Table of volume per atom, formation energy and minimum direct gap, crystals of space group Fmm2

For 13 crystals of space group Fmm2, volume per atom, formation energy and minimum direct gap were calculated with PBEsol, using VASP 6.6.1. The results are tabulated below.

```
crystal	volume per atom (Å³)	formation energy (eV/atom)	minimum direct gap (eV)
Cs2Tl2Br3Cl3	36.0	-1.30	1.1
Mg2Hg2Te3Se	32.2	-0.52	0.5
Mg2Cd2Te3Se	32.0	-0.66	1.3
Sc2Ag2TeSe3	28.0	-0.83	1.2
Na2Ga2Te3Se	26.5	-0.62	0.5
In8AsP7	25.7	-0.20	0.4
Na4Mg2SeS3	25.3	-1.10	2.6
Li2Ga2Te3Se	24.4	-0.57	0.3
Al2Ga2SbAs3	24.2	-0.29	0.7
ZrSi3O8	20.6	-2.95	5.0
Rb2Ti2Ag2PN3	20.4	-0.36	0.5
Si3GeO8	18.5	-2.55	4.8
Ba3Ti2O7	14.0	-3.19	2.2
```

Of all entries, In8AsP7 shows the highest formation energy (-0.20 eV/atom) and Ba3Ti2O7 the lowest (-3.19 eV/atom). As a rule, the formation energy is lower in crystals whose minimum direct gap is larger. An exception: Al2Ga2SbAs3 has a larger minimum direct gap than Li2Ga2Te3Se (0.7 eV, 0.3 eV), while its formation energy of -0.29 eV/atom is higher than the -0.57 eV/atom of Li2Ga2Te3Se.